Calculation setup: r2SCAN+D3(BJ), code unnamed. The table gives densities of states near the Fermi level for 8 crystals of space group C2/m. Before these calculations, all crystal structures were relaxed with r2SCAN. Mean atomic mass comes from the formula alone, not from the calculations.

```
crystal,mean atomic mass (u),DOS within 0.2 eV of the Fermi level (states/eV per atom)
WMo2,125.2,0.49
Ta2Nb3As5,101.5,0.54
Nb2Mo3,94.7,0.52
ZrHf2TiN4,69.0,0.36
ZrTi2TaN4,53.0,0.40
ZrHfTi2N4,52.7,0.39
AlCu,45.3,0.33
ZrTi2VN4,36.7,0.34
```

As a rule, density of states near the Fermi level and mean atomic mass go up together here: a higher density of states near the Fermi level mostly comes with a higher mean atomic mass. Ta2Nb3As5 goes against this: its density of states near the Fermi level is higher than that of WMo2 (0.54 states/eV per atom against 0.49 states/eV per atom), yet its mean atomic mass is lower (101.5 u against 125.2 u). The 4 crystals that contain zirconium have a mean density of states near the Fermi level of 0.37 states/eV per atom, the rest a mean of 0.47 states/eV per atom.